Calculated band gap, density and volume per atom of crystals of four elements

Using the unnamed code at the PBE level, the band gap, density and volume per atom were obtained for 11 crystals of four elements. They are listed below.

```
crystal       structure  band gap (eV)  density (g/cm³)  volume per atom (Å³)
HfNbAlC          P6_3mc          0.000             8.27                 15.58
HfTiV2Zn12       I4/mmm          0.000             7.76                 14.89
Ga3Fe3Co4Ni2      P-3m1          0.000             8.53                 11.84
Ge2SnPb3C2         P3m1          0.000             7.48                 25.23
Co5Ni3Si3Ge5         Pm          0.000             7.41                 12.86
TaAu3Se3S           R3m          0.360             7.60                 28.41
Zn6Te3Se2S         P31m          0.391             5.16                 25.89
AlGaIn2Se6           Cm          0.515             5.24                 25.35
Ag4GeCS6             Cm          0.627             4.04                 24.25
KNaAu2S2           Amm2          1.941             5.17                 27.85
Zr2SiGeO8          Cmm2          2.485             5.22                 10.90
```

AlGaIn2Se6 and Zr2SiGeO8 have nearly the same density (5.24 g/cm³ and 5.22 g/cm³) but clearly different band gaps (0.515 eV and 2.485 eV). On the whole, the band gap is smaller where the density is higher. TaAu3Se3S and Co5Ni3Si3Ge5 go against this: TaAu3Se3S has the higher density (7.60 g/cm³ against 7.41 g/cm³), yet its band gap is larger (0.360 eV against 0.000 eV).

Calculated band gaps from PBE are, as a rule, smaller than measured gaps.